This table summarizes mean nearest-neighbour distance and elastic constant C44 of 10 crystals that contain oxygen, as computed at the PET-MAD-S 1.6 level with UPET.

| crystal | structure | mean nearest-neighbour distance (Å) | C44 (GPa) |
|---|---|---|---|
| CoPdSeO | R3m | 2.072 | 26.0 |
| ZrSiO | P4/nmm | 2.242 | 106.2 |
| SrMoGeO6 | P312 | 1.970 | 39.0 |
| NbVCO | P3m1 | 2.118 | 50.3 |
| Zn4TeO7 | F-43m | 1.923 | 57.0 |
| Na2O | Pn-3m | 2.154 | 12.4 |
| NaBO2 | I-42d | 1.684 | 107.3 |
| HfO2 | I4_1/amd | 2.061 | 15.3 |
| ZnGeO3 | R-3 | 1.895 | 32.4 |
| GeO2 | P3_121 | 1.743 | 34.8 |

Within this table, mean nearest-neighbour distance gives little indication of elastic constant C44. Among all entries, ZrSiO has the largest mean nearest-neighbour distance at 2.242 Å, while NaBO2 has the smallest at 1.684 Å.